# Calculated maximum atomic spin moment, degree of spin polarisation near the Fermi level, density of states near the Fermi level and volume per atom of crystals of space group R32

Calculated values (PBE, the unnamed code) of the maximum atomic spin moment, degree of spin polarisation near the Fermi level, density of states near the Fermi level and volume per atom are tabulated for 8 crystals of space group R32.

```
crystal    max. spin moment of an atom (μB)  degree of spin polarisation (%)  DOS within 0.2 eV of the Fermi level (states/eV per atom)  volume per atom (Å³)
LaTiAl2O6                              0.74                              100                                                       0.30                10.455
TiAl2BiO6                              0.74                              100                                                       0.33                10.383
VInO3                                  1.51                               98                                                       0.48                11.685
SrZrTi2O6                              0.52                               62                                                       0.42                11.939
BaHfTi2O6                              0.52                               59                                                       0.37                12.511
SrHfTi2O6                              0.49                               53                                                       0.39                11.932
HfTi2PbO6                              0.50                               51                                                       0.45                12.100
Zr3Mn3Bi2                              2.73                               23                                                       1.06                19.874
```

The largest volume per atom in the table is found for Zr3Mn3Bi2 (19.874 Å³), the smallest for TiAl2BiO6 (10.383 Å³). The degree of spin polarisation near the Fermi level and the volume per atom tend to move in opposite directions. Against the tendency, the volume per atom of SrZrTi2O6 is larger than that of SrHfTi2O6 (11.939 Å³ against 11.932 Å³), although SrZrTi2O6 has the higher degree of spin polarisation near the Fermi level (62 % against 53 %). Volumes calculated with PBE are usually slightly larger than measured ones, so the densities come out slightly too low.